# Bulk modulus, density and transverse speed of sound for crystals that contain nitrogen

The table lists bulk modulus, density and transverse speed of sound for 14 crystals that contain nitrogen. I calculated all values with PET-MAD-S 1.6+D3(BJ) in UPET.

| crystal | structure | bulk modulus (GPa) | density (g/cm³) | transverse speed of sound (km/s) |
|---|---|---|---|---|
| Si4GePbN8 | F-43m | 251.7 | 6.344 | 4.97 |
| Si3Ge3N8 | R3 | 247.1 | 4.781 | 5.28 |
| ZnGeN2 | R-3m | 225.5 | 7.353 | 3.89 |
| Sc4GaN5 | I4/mmm | 209.0 | 4.903 | 5.75 |
| Sc5In3N8 | Cmm2 | 200.5 | 6.067 | 4.63 |
| ScInN2 | I4_1/amd | 200.4 | 6.602 | 4.33 |
| LuScInN3 | Imm2 | 184.3 | 8.515 | 3.86 |
| YSc2InN4 | P2/m | 179.8 | 5.873 | 4.62 |
| YIn2N3 | P-3m1 | 172.9 | 7.661 | 3.62 |
| Y2ScInN4 | R3m | 169.8 | 6.216 | 4.18 |
| Y3AlGa3InN8 | Pm | 143.6 | 5.388 | 2.94 |
| Hf3Si3N8 | P-6 | 142.9 | 6.540 | 2.69 |
| InBPN | P3m1 | 139.2 | 5.170 | 3.29 |
| GaInAsN | P3m1 | 93.4 | 6.083 | 2.57 |

The bulk modulus is highest for Si4GePbN8, with 251.7 GPa, and lowest for GaInAsN, with 93.4 GPa. Crystals with a higher bulk modulus mostly have a higher transverse speed of sound too. ZnGeN2 and YSc2InN4 go against this. ZnGeN2 has the higher bulk modulus (225.5 GPa against 179.8 GPa), yet its transverse speed of sound is lower: 3.89 km/s against 4.62 km/s. Si4GePbN8 and Sc4GaN5 break the tendency too. Si4GePbN8 has the higher bulk modulus (251.7 GPa against 209.0 GPa), yet its transverse speed of sound is lower (4.97 km/s against 5.75 km/s). 3 crystals contain germanium. Their bulk modulus averages 241.4 GPa, against 166.9 GPa for the remaining ones. Calculations of this kind do not show whether all of these crystals can be made. Some exist only on paper.